Point defects in crystals that contain oxygen: maximum atomic spin moment and distance to the site's neighbours

The table lists the maximum atomic spin moment and distance to the site's neighbours of 6 point defects in crystals that contain oxygen. All values were calculated with r2SCAN in the unnamed plane-wave code.

```
crystal   crystal structure                      defect  max. spin moment of an atom (μB)  mean distance to neighbours (Å)
LiNbO3                  R3c  Fe-doped, cell of 40 atoms                              3.54                            2.107
SrRuTeO6               P312   N-doped, cell of 27 atoms                              1.38                            1.935
In2O3                  R-3c                      25% Cu                              1.02                            2.025
LiTaO3                  R3c                      25% Ga                              0.61                            1.976
SiO2               P4_12_12                    12.5% Nb                              0.43                            1.907
CaSb2O6               P-31m  Ge-doped, cell of 72 atoms                              0.13                            1.906
```

The distance to the site's neighbours ranges from 1.906 Å for Ge-doped CaSb2O6 to 2.107 Å for Fe-doped LiNbO3. In most cases a larger maximum atomic spin moment goes with a larger distance to the site's neighbours. This is a tendency, not a law. Compare N-doped SrRuTeO6 and In2O3 with 25% Cu. The maximum atomic spin moment of N-doped SrRuTeO6 is larger: 1.38 μB against 1.02 μB. But its distance to the site's neighbours is smaller: 1.935 Å against 2.025 Å.